## Calculated maximum zone-centre phonon frequency without LO shift, Debye temperature, shear modulus and elastic constant C44 of crystals that contain aluminium

The maximum zone-centre phonon frequency without LO shift, Debye temperature, shear modulus and elastic constant C44 shown here for 19 crystals that contain aluminium come from r2SCAN calculations run in the unnamed plane-wave code. These calculations don't settle whether all of the crystals can be made, and some have so far appeared only on paper.

```
crystal	structure	max. phonon at Γ, no LO shift (cm⁻¹)	elastic Debye temperature (K)	shear modulus (GPa)	C44 (GPa)
Zn2AlAgTe4	I-42m	311.17	212.66	21	28.7
LiAlO2	P4_12_12	846.56	691.83	55	64.9
TaAlPt2	P4/mmm	310.60	264.78	62	132.7
Ti3Al2Mo3	R32	337.25	416.60	63	68.0
Ti3Al2W3	R32	340.79	357.28	71	78.3
Al3PN2	P3m1	732.41	705.15	74	63.8
Al2GeC	P6_3/mmc	622.41	579.46	75	37.3
YAlO3	R32	716.28	610.10	81	77.9
Sc2AlInO6	R3	661.65	631.31	88	86.7
AlNiRh	P3m1	391.52	467.79	88	70.0
Al4PN3	P-43m	603.40	807.84	96	131.2
TaAlPb2O6	Fm-3m	832.82	461.23	101	118.7
AlCuIrRu	P4mm	336.81	413.62	104	184.0
Al5CuRuW	P4/mmm	394.97	532.61	108	117.4
Al5CuWMo	P4/mmm	400.26	553.24	115	118.1
TaAl3	I4/mmm	368.70	535.53	116	117.1
TiAl2Mo3C2	P3m1	675.36	617.89	127	148.1
AlGaO3	R3c	728.73	794.00	132	116.3
Al2MoO6	P4_2/mnm	872.97	834.70	136	143.9
```

The highest maximum zone-centre phonon frequency without LO shift in the table belongs to Al2MoO6, at 872.97 cm⁻¹, and the lowest maximum zone-centre phonon frequency without LO shift belongs to TaAlPt2, at 310.60 cm⁻¹. In most cases, the crystals with a higher Debye temperature also show a higher maximum zone-centre phonon frequency without LO shift. Compare Al4PN3 with TaAlPb2O6. Although the Debye temperature of Al4PN3 is higher (807.84 K against 461.23 K), its maximum zone-centre phonon frequency without LO shift is lower, at 603.40 cm⁻¹ against 832.82 cm⁻¹.